How crystals that contain carbon compare: volume per atom, formation energy and density

Here are 19 crystals that contain carbon with their volume per atom, formation energy and density. None of these numbers were measured. They come from optB88-vdW calculations run in SIESTA 5.4.2.

```
crystal      structure  volume per atom (Å³)  formation energy (eV/atom)  density (g/cm³)
SiPbC2             R3m                  14.7                       0.821              7.3
Se2C          P4_2/mnm                  30.0                       0.736              3.1
Se2C              Pa-3                  29.7                       0.723              3.2
Cs3NbAl2C3       P-62m                  22.9                       0.239              4.7
TaSi4Ge2C3         R3m                  14.8                       0.110              5.3
GeSiC2             R3m                  11.6                       0.080              4.5
Si4GeC3           P3m1                  14.0                       0.034              3.3
SnPbCO            P3m1                  20.1                       0.006              7.3
Mn3SnC           P-4m2                  12.4                       0.003              7.9
TiSiC2             R3m                  12.1                      -0.202              3.4
Ti3NbSi2C2        Pmm2                  14.1                      -0.334              4.7
Ta3WC4           Pm-3m                  11.1                      -0.518             14.5
Hf2GaC        P6_3/mmc                  16.4                      -0.844             11.1
Zr2HfMoC2N2         Pm                  12.5                      -0.970              8.5
ZrTi2C3         I4/mmm                  11.3                      -0.977              5.4
Zr2HfMoC2N2         Cm                  12.5                      -0.991              8.5
Zr2Hf2AsC3        R-3m                  14.6                      -1.066              9.3
ZrHf2C3         I4/mmm                  12.8                      -1.109             10.5
Zr2Hf2C3N         R-3m                  12.7                      -1.393              9.6
```

In most cases, the crystal with the higher density has the lower formation energy. The tendency does not hold for SiPbC2 and TiSiC2. With 7.3 g/cm³ against 3.4 g/cm³, SiPbC2 has the higher density, but with 0.821 eV/atom against -0.202 eV/atom, its formation energy is higher. TaSi4Ge2C3 and ZrTi2C3 nearly match in density (5.3 g/cm³ and 5.4 g/cm³). Their formation energy values, 0.110 eV/atom and -0.977 eV/atom, are far apart. Split the table in two. The 6 crystals that contain zirconium average -1.084 eV/atom in formation energy, the rest 0.066 eV/atom. The formation energy ranges from -1.393 eV/atom for Zr2Hf2C3N up to 0.821 eV/atom for SiPbC2.